For 9 oxygen vacancies we compute the maximum shift of a host atom and outward shift of the neighbours with PBEsol in VASP 6.6.1. The table gives the values.

| crystal | crystal structure | defect | max. shift of a host atom (Å) | mean outward shift of neighbours (Å) |
|---|---|---|---|---|
| Si2GeSnO8 | Immm | O vacancy (next to 2 Si), cell of 35 atoms | 0.83 | 0.157 |
| Sn3PbO8 | Cmmm | O vacancy (site 2 of 3), cell of 23 atoms | 0.71 | -0.122 |
| GeO2 | P4_2/mnm | O vacancy, −2% biaxial strain in the (001) plane, cell of 23 atoms | 0.59 | -0.170 |
| Na2Sb4O11 | R-3c | O vacancy (site 3 of 3), cell of 33 atoms | 0.52 | -0.125 |
| TaNbO5 | P2/m | O vacancy (site 6 of 6), cell of 27 atoms | 0.47 | 0.456 |
| Zn3CdO4 | P3m1 | O vacancy (site 2 of 4), cell of 31 atoms | 0.32 | -0.141 |
| CaMgZnO3 | P3m1 | O vacancy (next to 3 Mg and 1 Zn), cell of 23 atoms | 0.29 | -0.033 |
| Y2O3 | P6/mmm | O vacancy, cell of 29 atoms | 0.08 | 0.077 |
| Ba3Zr2HfO9 | Cmmm | O vacancy (site 1 of 4), cell of 29 atoms | 0.06 | 0.022 |

We find no clear connection between the outward shift of the neighbours and the maximum shift of a host atom here. The largest value of the maximum shift of a host atom belongs to the O vacancy in Si2GeSnO8 (0.83 Å) and the smallest to the O vacancy in Ba3Zr2HfO9 (0.06 Å).